# Volume per atom and density of crystals of space group Imm2: calculated values

The following table presents the volume per atom and density of 13 crystals of space group Imm2, as calculated with MACE-MPA-0+D3(BJ) using MACE. Unlike the other quantities, the mean atomic mass is determined by the formula alone and was not calculated.

```json
[
  {"crystal": "SrSc2HfO6", "mean atomic mass (u)": 45.2, "volume per atom (Å³)": 12.73, "density (g/cm³)": 5.90},
  {"crystal": "HfTiSn2O8", "mean atomic mass (u)": 49.3, "volume per atom (Å³)": 11.98, "density (g/cm³)": 6.83},
  {"crystal": "NaLaZr2O6", "mean atomic mass (u)": 44.0, "volume per atom (Å³)": 13.65, "density (g/cm³)": 5.36},
  {"crystal": "Al2GaN3", "mean atomic mass (u)": 27.6, "volume per atom (Å³)": 10.76, "density (g/cm³)": 4.26},
  {"crystal": "Mg2ZnBe2O5", "mean atomic mass (u)": 21.2, "volume per atom (Å³)": 9.64, "density (g/cm³)": 3.65},
  {"crystal": "Mg4Zn3O7", "mean atomic mass (u)": 29.0, "volume per atom (Å³)": 9.61, "density (g/cm³)": 5.00},
  {"crystal": "BaSrHf2O6", "mean atomic mass (u)": 67.8, "volume per atom (Å³)": 14.19, "density (g/cm³)": 7.93},
  {"crystal": "Mg2Zn2SiSnO8", "mean atomic mass (u)": 32.4, "volume per atom (Å³)": 10.76, "density (g/cm³)": 5.01},
  {"crystal": "GaIn4SbAs4", "mean atomic mass (u)": 95.0, "volume per atom (Å³)": 28.63, "density (g/cm³)": 5.51},
  {"crystal": "Si2N2O", "mean atomic mass (u)": 20.0, "volume per atom (Å³)": 12.28, "density (g/cm³)": 2.71},
  {"crystal": "YScGaN3", "mean atomic mass (u)": 40.9, "volume per atom (Å³)": 11.78, "density (g/cm³)": 5.77},
  {"crystal": "SiSn", "mean atomic mass (u)": 73.4, "volume per atom (Å³)": 26.50, "density (g/cm³)": 4.60},
  {"crystal": "LaSc3S6", "mean atomic mass (u)": 46.6, "volume per atom (Å³)": 21.83, "density (g/cm³)": 3.55}
]
```

The values of the volume per atom span the interval between 9.61 Å³, found for Mg4Zn3O7, and 28.63 Å³, found for GaIn4SbAs4. The table shows a tendency for the volume per atom to increase along with the mean atomic mass, such that crystals with a higher mean atomic mass mostly have a larger volume per atom. A counterexample is provided by Mg2Zn2SiSnO8 and Si2N2O. With a mean atomic mass of 32.4 u, Mg2Zn2SiSnO8 exceeds the 20.0 u of Si2N2O in this respect, yet its volume per atom is smaller: 10.76 Å³, as opposed to 12.28 Å³ for Si2N2O. Another exception concerns HfTiSn2O8, whose mean atomic mass of 49.3 u is higher than the 44.0 u of NaLaZr2O6, while its volume per atom of 11.98 Å³ is nonetheless smaller than the 13.65 Å³ of NaLaZr2O6.